Computed shear modulus and longitudinal speed of sound of crystals of two elements

We report shear modulus and longitudinal speed of sound of 8 crystals of two elements, all computed with PET-OMat-S using UPET.

\begin{tabular}{lrrr}
\hline
crystal & structure & shear modulus (GPa) & longitudinal speed of sound (km/s) \\
\hline
In2Ir & antifluorite & 18.7 & 3.454 \\
ThRu2 & cubic Laves & 6.6 & 3.674 \\
Pd3Pt5 & I4/mmm & 44.1 & 3.961 \\
NiAg & P-3m1 & 36.5 & 4.244 \\
CoIr & Pm & 138.7 & 4.946 \\
Cu3Rh & R-3m & 65.9 & 5.095 \\
ZrSe & NiAs type & 85.8 & 5.784 \\
NbB2 & P6/mmm & 203.0 & 8.871 \\
\hline
\end{tabular}

Crystals with a higher longitudinal speed of sound mostly have a higher shear modulus as well. One departure: ThRu2 exceeds In2Ir in longitudinal speed of sound (3.674 km/s against 3.454 km/s), while its shear modulus of 6.6 GPa is lower than the 18.7 GPa of In2Ir. The shear modulus is highest for NbB2, at 203.0 GPa, and lowest for ThRu2, at 6.6 GPa.